We calculated the mean nearest-neighbour distance, density of states near the Fermi level, maximum atomic spin moment and degree of spin polarisation near the Fermi level of 9 crystals of space group P-4m2 that contain platinum with PBEsol, using VASP, and collected the results in the table.

```
crystal        mean nearest-neighbour distance (Å)  DOS within 0.2 eV of the Fermi level (states/eV per atom)  max. spin moment of an atom (μB)  degree of spin polarisation (%)
Co3Ni3Pt2                                    2.539                                                       1.26                               1.8                               64
Ti2MnAl2FePt2                                2.591                                                       0.27                               1.2                               56
Fe3Ni3Pt2                                    2.555                                                       0.98                               2.8                               53
Fe2Co3Pt3                                    2.567                                                       0.86                               2.9                               43
Fe3Co3Pt2                                    2.559                                                       1.06                               2.7                               43
Nb2Co3Pt3                                    2.650                                                       0.56                               0.5                               42
MnFeNi3Pt3                                   2.591                                                       0.80                               3.4                               20
TiCo3Pt3Mo                                   2.607                                                       0.75                               0.8                               17
Mn3FeNi3Pt                                   2.515                                                       1.02                               3.1                               17
```

- Start with the extremes: the mean nearest-neighbour distance is largest for Nb2Co3Pt3, at 2.650 Å, and smallest for Mn3FeNi3Pt, at 2.515 Å.
- As a rule, the higher the density of states near the Fermi level, the smaller the mean nearest-neighbour distance, though not without exceptions.
- An exception is TiCo3Pt3Mo: its density of states near the Fermi level is higher than that of Ti2MnAl2FePt2 (0.75 states/eV per atom against 0.27 states/eV per atom), yet its mean nearest-neighbour distance is larger (2.607 Å against 2.591 Å).